Maximum zone-centre phonon frequency without LO shift and volume per atom of crystals with the rock-salt structure

For 14 crystals with the rock-salt structure I computed the maximum zone-centre phonon frequency without LO shift and volume per atom using PET-OMat-S as implemented in UPET 0.3.1. The values are collected below.

| crystal | max. phonon at Γ, no LO shift (cm⁻¹) | volume per atom (Å³) |
|---|---|---|
| VN | 350.21 | 8.777 |
| CrN | 187.49 | 8.794 |
| NaF | 225.94 | 12.933 |
| LuN | 172.43 | 13.428 |
| YN | 167.50 | 14.742 |
| MnS | 258.52 | 15.376 |
| TiAs | 258.50 | 17.510 |
| PdTe | 129.06 | 21.866 |
| CdTe | 65.42 | 28.868 |
| LaAs | 110.53 | 29.726 |
| LuBi | 100.82 | 30.436 |
| PbSb | 64.29 | 32.287 |
| CsCl | 86.54 | 44.385 |
| BaTe | 86.95 | 44.563 |

Of all entries, VN comes out with the highest maximum zone-centre phonon frequency without LO shift (350.21 cm⁻¹), while PbSb has the lowest (64.29 cm⁻¹). Where the maximum zone-centre phonon frequency without LO shift is higher, the volume per atom tends to be smaller, with some exceptions.

MnS does not fit this: its maximum zone-centre phonon frequency without LO shift is higher than that of CrN (258.52 cm⁻¹ against 187.49 cm⁻¹), yet its volume per atom is larger (15.376 Å³ against 8.794 Å³). Averaged over the 3 crystals that contain tellurium, the maximum zone-centre phonon frequency without LO shift is 93.81 cm⁻¹. For the rest it is 180.25 cm⁻¹.